For 19 point defects in crystals that contain titanium I calculated the defect formation energy and outward shift of the neighbours with PET-OMat-S, running the calculations in UPET. The results are in the table that follows.

```
crystal,crystal structure,defect,defect formation energy (eV),mean outward shift of neighbours (Å)
Ba2TiO4,I4/mmm,"Ti vacancy, cell of 34 atoms",13.253,0.264
ZrHfTiN3,P3m1,"Hf vacancy, cell of 23 atoms",2.842,0.097
TiCdAsP,R3m,"As-on-P antisite, +1% biaxial strain in the (0001) plane, cell of 32 atoms",0.183,0.085
HfTi2N3,P-3m1,"Hf vacancy, cell of 23 atoms",2.630,0.073
Ti,fcc,"Ti vacancy, cell of 26 atoms",1.603,0.064
TiCrN2,P4/mmm,"N vacancy (next to 2 Cr and 4 Ti), cell of 31 atoms",1.779,0.058
TiPd5Si,P4/mmm,"Ti-on-Si antisite, cell of 28 atoms",1.662,0.054
ZrTiSi2,Pmn2_1,"Zr-on-Ti antisite, cell of 32 atoms",-0.205,0.051
ZrTi2N3,P-3m1,"Zr vacancy, cell of 23 atoms",2.723,0.047
Zr2TiPtSi4,Pm,"Pt-on-Si antisite (next to 2 Pt, 3 Si, 1 Ti and 4 Zr), cell of 32 atoms",-0.969,0.047
TiMo3N4,P-6m2,"Mo vacancy (site 2 of 2), cell of 31 atoms",1.310,0.039
TiTa3C4,Pmmm,"Ta vacancy (site 1 of 2), cell of 31 atoms",4.308,0.033
TiMoN2,C2/m,"N vacancy (next to 4 Mo and 2 Ti), cell of 31 atoms",2.413,0.031
TiWC2,P-6m2,"Ti-on-W antisite, cell of 32 atoms",-1.182,0.018
Ti4Co7Ge6,Im-3m,"Co-on-Ge antisite, cell of 34 atoms",1.397,-0.001
TiRh3,Cu3Au type,"Rh vacancy, cell of 31 atoms",1.491,-0.012
TiNbAl6,C2/m,"Al vacancy (next to 8 Al, 3 Nb and 1 Ti), cell of 23 atoms",2.263,-0.042
HfTiSi2,Pmc2_1,"Ti vacancy, cell of 31 atoms",3.222,-0.043
SrTiO3,cubic perovskite,"Ti-on-Sr antisite, cell of 40 atoms",4.733,-0.051
```

I find the highest defect formation energy for the Ti vacancy in Ba2TiO4, 13.253 eV, and the lowest for the Ti-on-W antisite in TiWC2, -1.182 eV. Knowing the defect formation energy of a crystal in this table tells me little about its outward shift of the neighbours.

The defect energies assume that atoms are exchanged with the pure elements, and the defects carry no charge.